We calculated the band gap, volume per atom and density of 10 crystals of three elements with r2SCAN, using VASP 6.6.1, and collected the results in the table. The mean atomic mass column needs no calculation of the crystal. The formula fixes it.

| crystal | structure | band gap (eV) | volume per atom (Å³) | density (g/cm³) | mean atomic mass (u) |
|---|---|---|---|---|---|
| Li6Br3N | I4/m | 2.8 | 17.69 | 2.8 | 29.5 |
| Ta10Si3Ge3 | Fmm2 | 0.0 | 16.19 | 13.5 | 132.0 |
| TiMoN2 | P-6 | 0.0 | 10.54 | 6.8 | 43.0 |
| Ga3InN4 | R3m | 0.9 | 12.45 | 6.3 | 47.5 |
| CsBrO3 | R3m | 4.5 | 20.07 | 4.3 | 52.2 |
| LiLa2Rh2 | P4/mbm | 0.0 | 23.07 | 7.1 | 98.1 |
| FeAgPt2 | P4/mmm | 0.0 | 15.13 | 15.2 | 138.5 |
| Al4Co3Rh | Im-3m | 0.0 | 11.81 | 6.8 | 48.5 |
| Na2PtH6 | Fm-3m | 3.9 | 10.58 | 4.3 | 27.5 |
| Ti2Al5Ni | P2 | 0.0 | 15.13 | 4.0 | 36.2 |

Among these crystals, Li6Br3N has the lowest density (2.8 g/cm³) and FeAgPt2 the highest (15.2 g/cm³). Compare the density and mean atomic mass columns: a higher density tends to go with a higher mean atomic mass. CsBrO3 and TiMoN2 break the rule: TiMoN2 has a higher density (6.8 g/cm³ against 4.3 g/cm³) and still a lower mean atomic mass (43.0 u against 52.2 u). Although the atoms of CsBrO3 are heavier than those of TiMoN2, it is the less dense of the two, because its volume per atom of 20.07 Å³ is larger than the 10.54 Å³ of TiMoN2.